I calculated the minimum direct gap, electron affinity, surface energy and ionisation energy of 12 films that contain strontium with PBEsol, using SIESTA 5.4.2, and the values are collected below.

\begin{tabular}{lrrrrrr}
\hline
crystal & crystal structure & film & minimum direct gap (eV) & electron affinity (eV) & surface energy (J/m²) & ionisation energy (eV) \\
\hline
SrHfO3(100) & I4/mcm & 8.6 Å & 3.79 & 1.91 & 1.5 & 5.677 \\
SrMgO2(001) & Pnma & 5.4 Å & 3.24 & 2.39 & 1.3 & 5.222 \\
Sr2CuO3(010) & Immm & 8.0 Å & 0.52 & 2.72 & 1.2 & 3.243 \\
SrLi4P2(10-10) & R-3m & 6.1 Å & 0.28 & 2.37 & 1.1 & 2.654 \\
SrCaTi2O6(100) & I-42m & 10.8 Å & 2.62 & 3.56 & 1.1 & 6.177 \\
SrF2(311) & fluorite & 8.8 Å & 5.55 & 0.64 & 1.1 & 6.164 \\
SrCuSb(11-20) & P6\_3/mmc & 8.9 Å & 0.93 & 2.60 & 1.0 & 3.529 \\
SrAl2Si2(11-20) & P-3m1 & 4.2 Å & 0.86 & 3.21 & 1.0 & 3.838 \\
SrZn2Sb2(10-11) & P-3m1 & 10.4 Å & 0.71 & 3.67 & 0.7 & 4.112 \\
BaSrO4(100) & Pmn2\_1 & 7.6 Å & 2.67 & 0.46 & 0.6 & 3.006 \\
BaSrH4(101) & P4/mmm & 10.6 Å & 1.54 & 2.28 & 0.3 & 3.643 \\
BaSrI2F2(11-20) & R-3m & 6.4 Å & 3.36 & 1.79 & 0.2 & 5.075 \\
\hline
\end{tabular}

Crystals with a higher ionisation energy mostly have a larger minimum direct gap as well. One exception is SrZn2Sb2(10-11): its ionisation energy is higher than that of BaSrO4(100) (4.112 eV against 3.006 eV), yet its minimum direct gap is smaller (0.71 eV against 2.67 eV).

The minimum direct gap ranges from 0.28 eV for SrLi4P2(10-10) to 5.55 eV for SrF2(311). The ionisation energy hardly separates SrCaTi2O6(100) (6.177 eV) from SrF2(311) (6.164 eV), but the minimum direct gap does, at 2.62 eV and 5.55 eV.